Lattice parameter c and band gap of crystals of space group I4/mcm that contain oxygen

For 8 crystals of space group I4/mcm that contain oxygen, the lattice parameter c and band gap were obtained from WC calculations in SIESTA 5.4.2 and are collected in the following table. The mean atomic mass in the table is not a result of the calculations but follows directly from the chemical formula.

| crystal | mean atomic mass (u) | c (Å) | band gap (eV) |
|---|---|---|---|
| LaLuO3 | 72 | 8.4173 | 2.3 |
| SrHfO3 | 63 | 8.2693 | 4.0 |
| LuYO3 | 62 | 8.2170 | 1.9 |
| PbTiO3 | 61 | 7.8660 | 1.6 |
| LuScO3 | 54 | 8.0265 | 0.8 |
| SrTiO3 | 37 | 7.8097 | 1.9 |
| CaTiO3 | 27 | 7.7735 | 2.3 |
| ScAlO3 | 24 | 7.1901 | 2.7 |

- A larger lattice parameter c is generally accompanied by a higher mean atomic mass, although the trend is not strict.
- Contrary to this tendency, LuScO3 has a larger lattice parameter c than PbTiO3 (8.0265 Å against 7.8660 Å), while its mean atomic mass is lower (54 u against 61 u).
- For the 3 crystals that contain lutetium, the lattice parameter c averages 8.2203 Å, against 7.7817 Å for all other entries.